**Table of volume per atom and effective electron mass for crystals that contain aluminium**

For 16 crystals that contain aluminium, the volume per atom and effective electron mass were calculated with PBEsol using VASP, and the results are collected below.

<table>
<tr><th>crystal</th><th>structure</th><th>volume per atom (Å³)</th><th>electron mass (mₑ)</th></tr>
<tr><td>ZnAl2O4</td><td>Cmcm</td><td>8.7</td><td>0.33</td></tr>
<tr><td>ScAl3O6</td><td>P-3m1</td><td>9.7</td><td>1.89</td></tr>
<tr><td>Sc3Al2N5</td><td>C2/m</td><td>10.1</td><td>0.30</td></tr>
<tr><td>LaLuAl2O6</td><td>P4/mmm</td><td>10.2</td><td>0.49</td></tr>
<tr><td>ScAl4BN6</td><td>P3m1</td><td>10.3</td><td>0.76</td></tr>
<tr><td>Sc2AlInN4</td><td>Cmmm</td><td>10.9</td><td>0.27</td></tr>
<tr><td>Al2CO</td><td>P-4m2</td><td>11.1</td><td>0.26</td></tr>
<tr><td>Sc2AlN3</td><td>R3</td><td>12.2</td><td>0.59</td></tr>
<tr><td>YAl2GaN4</td><td>P-42m</td><td>12.4</td><td>0.23</td></tr>
<tr><td>Sc6AlGaN8</td><td>P3m1</td><td>12.5</td><td>0.52</td></tr>
<tr><td>AlGaCu2S4</td><td>I-4</td><td>18.2</td><td>0.18</td></tr>
<tr><td>Al2Ga3InAs4N2</td><td>Cm</td><td>18.8</td><td>0.07</td></tr>
<tr><td>AlCuTeS</td><td>P-4</td><td>22.2</td><td>0.15</td></tr>
<tr><td>Al4SbAs2P</td><td>Pm</td><td>23.7</td><td>0.29</td></tr>
<tr><td>Al2InAs3</td><td>Cm</td><td>24.5</td><td>0.08</td></tr>
<tr><td>Al2In4As5P</td><td>Cm</td><td>25.8</td><td>0.04</td></tr>
</table>

Values of volume per atom range from 8.7 Å³ for ZnAl2O4 to 25.8 Å³ for Al2In4As5P. Crystals with a larger effective electron mass tend to have a smaller volume per atom. The trend does not hold for ScAl4BN6 and ZnAl2O4, among others: ScAl4BN6 has the larger effective electron mass of the two (0.76 mₑ against 0.33 mₑ) but a larger volume per atom (10.3 Å³ against 8.7 Å³).